## Computed change in volume per atom and distance to the site's neighbours for a set of point defects in crystals that contain germanium

The table below collects the calculated change in volume per atom and distance to the site's neighbours of 10 point defects in crystals that contain germanium, obtained with GFN1-xTB in tblite 0.8.0.

| crystal | crystal structure | defect | change in volume (%) | mean distance to neighbours (Å) |
|---|---|---|---|---|
| SiGeSn2 | P3m1 | 25% Bi | 2.2 | 2.86 |
| Si3Ge | Cmcm | Al-doped, +2.4% biaxial strain in the (010) plane, cell of 32 atoms | 0.7 | 2.48 |
| Si9Ge5 | R3m | 3.7% Sb | 0.6 | 2.64 |
| SiGe3 | Cm | 3.7% Ga | 0.4 | 2.53 |
| SiGe | R3m | 12.5% P, +0.5% biaxial strain in the (0001) plane | 0.3 | 2.45 |
| Si3Ge4Sn | Amm2 | 6.25% Sb, +2.4% biaxial strain in the (001) plane | 0.2 | 2.70 |
| SiGe5Sn4 | Imm2 | 12.5% Sb | -0.1 | 2.64 |
| Ge | P6_3/mmc | Si-doped, cell of 36 atoms | -0.3 | 2.48 |
| SiGe5Sn2 | P3m1 | 5% Ga | -0.4 | 2.56 |
| Si3Ge3Sn4 | Imm2 | 12.5% Al | -4.8 | 2.51 |

Between SiGe with 12.5% P and SiGeSn2 with 25% Bi lies the full spread in distance to the site's neighbours, from 2.45 Å to 2.86 Å. Within this set, knowing the change in volume per atom gives no clear indication of the distance to the site's neighbours. Averaged over the 5 crystals that contain tin, the distance to the site's neighbours comes to 2.65 Å, while the others average 2.52 Å.